Calculated density of states near the Fermi level and outward shift of the neighbours of point defects in crystals that contain hafnium

For 10 point defects in crystals that contain hafnium, the density of states near the Fermi level and outward shift of the neighbours were calculated with r2SCAN+D3(BJ), using VASP 6.6.1. The table collects the results.

```
crystal     crystal structure                                              defect  DOS within 0.4 eV of the Fermi level (states/eV per atom)  mean outward shift of neighbours (Å)
HfTiTe2Se2               P3m1  Ti-on-Te antisite (next to 3 Ti), cell of 24 atoms                                                        0.6                                 0.046
HfTaTe4                 P-3m1                        Ta vacancy, cell of 23 atoms                                                        0.4                                -0.056
HfTe2               CdI2 type                        Te vacancy, cell of 26 atoms                                                        0.4                                 0.343
HfSiTe                 P4/nmm                        Te vacancy, cell of 23 atoms                                                        0.3                                 0.036
HfPtTe2Se2               P3m1                        Hf vacancy, cell of 23 atoms                                                        0.3                                 0.100
HfTaSe4                 P-3m1                        Ta vacancy, cell of 23 atoms                                                        0.3                                -0.030
Hf4TeSe7                 P3m1          Hf vacancy (site 4 of 4), cell of 35 atoms                                                        0.3                                -0.087
ZrHfNbS6                 P3m1                 Zr-on-Nb antisite, cell of 36 atoms                                                        0.2                                 0.053
ZrHfTeSe3                P3m1                        Hf vacancy, cell of 23 atoms                                                        0.2                                 0.115
Hf2TiSe6                 C2/m                 Ti-on-Hf antisite, cell of 27 atoms                                                        0.2                                -0.072
```

In this table, the density of states near the Fermi level and the outward shift of the neighbours show no clear relation.